The electron affinity, minimum direct gap and ionisation energy of 11 films that contain tin are listed below. They were computed with GPAW 26.7.0 with local orbitals, using PBE.

```
crystal          crystal structure              film  electron affinity (eV)  minimum direct gap (eV)  ionisation energy (eV)
HfSnO4(010)                   Cmmm            10.4 Å                     6.0                     1.07                    6.98
TiSnAs2Te2(100)               Imm2             3.6 Å                     4.1                     0.68                    4.76
Ge3Sn(11-20)                   R3m  12.7 Å, H-capped                     4.0                     0.24                    4.25
CdSnBiP(11-20)                 R3m             4.5 Å                     3.9                     0.87                    4.72
ZnSnBi2(11-20)                 R3m             4.7 Å                     3.9                     0.59                    4.28
GeSnN2(010)                   Ima2            11.7 Å                     3.8                     1.09                    4.38
GeSn(110)              zinc blende   6.6 Å, H-capped                     3.6                     1.02                    4.55
GeSnSe2(11-20)                 R3m             4.1 Å                     3.6                     1.45                    4.70
Si3GeSn2(11-20)               P3m1   8.4 Å, H-capped                     3.3                     1.34                    4.58
Si5Sn(11-20)                  P3m1   6.0 Å, H-capped                     3.2                     1.56                    4.78
SiGe2Sn(11-20)                 R3m   4.2 Å, H-capped                     3.0                     2.06                    4.91
```

At the top of the range in minimum direct gap stands SiGe2Sn(11-20), with 2.06 eV. At the bottom stands Ge3Sn(11-20), with 0.24 eV. In most cases, a larger minimum direct gap goes with a smaller electron affinity. HfSnO4(010) does not fit the pattern when set beside ZnSnBi2(11-20). Its minimum direct gap is larger (1.07 eV against 0.59 eV). Its electron affinity is larger (6.0 eV against 3.9 eV). The minimum direct gap averages 1.65 eV over the 3 crystals that contain silicon. Over the rest it averages 0.88 eV.